### Table of bulk modulus, maximum zone-centre phonon frequency without LO shift, Young's modulus and mean nearest-neighbour distance for crystals of space group Cm

The table below lists 13 crystals of space group Cm with their bulk modulus, maximum zone-centre phonon frequency without LO shift, Young's modulus and mean nearest-neighbour distance, all calculated with PET-OMAD-S in UPET.

| crystal | bulk modulus (GPa) | max. phonon at Γ, no LO shift (cm⁻¹) | Young's modulus (GPa) | mean nearest-neighbour distance (Å) |
|---|---|---|---|---|
| Ta3WC2N2 | 320.41 | 698.05 | 507 | 2.1957 |
| HfTaC2 | 269.12 | 661.70 | 417 | 2.2358 |
| Ta2W3Si5Ge5 | 184.74 | 363.11 | 328 | 2.6412 |
| TaW2Si3 | 215.14 | 457.19 | 301 | 2.5280 |
| MgAl4GeN6 | 177.97 | 774.61 | 259 | 1.8779 |
| Si9GeC2 | 107.27 | 731.14 | 159 | 2.0715 |
| YAlInN3 | 133.22 | 718.41 | 128 | 2.0232 |
| InTlN2 | 115.17 | 543.26 | 114 | 2.1785 |
| Al2GaIn2P5 | 74.45 | 422.18 | 94 | 2.3969 |
| Al3Ga2Sb3As2 | 54.09 | 334.08 | 77 | 2.5340 |
| Si5Ge3Sn4 | 52.32 | 465.09 | 65 | 2.4508 |
| Sc2AsN | 91.62 | 584.03 | 62 | 2.2094 |
| ZnCd2Hg2S5 | 61.97 | 306.44 | 51 | 2.4467 |

There is a tendency for a higher maximum zone-centre phonon frequency without LO shift to come with a smaller mean nearest-neighbour distance, with some exceptions. One exception is HfTaC2 compared with InTlN2: HfTaC2 has the higher maximum zone-centre phonon frequency without LO shift of the two (661.70 cm⁻¹ against 543.26 cm⁻¹), yet its mean nearest-neighbour distance is larger (2.2358 Å against 2.1785 Å). We see this again when comparing Ta2W3Si5Ge5 with ZnCd2Hg2S5. The maximum zone-centre phonon frequency without LO shift is 363.11 cm⁻¹ for Ta2W3Si5Ge5 and 306.44 cm⁻¹ for ZnCd2Hg2S5, and the mean nearest-neighbour distance is 2.6412 Å and 2.4467 Å respectively, so Ta2W3Si5Ge5 combines the higher maximum zone-centre phonon frequency without LO shift with the larger mean nearest-neighbour distance of the two. Of all the crystals listed, Ta2W3Si5Ge5 has the largest mean nearest-neighbour distance at 2.6412 Å, while MgAl4GeN6 has the smallest at 1.8779 Å.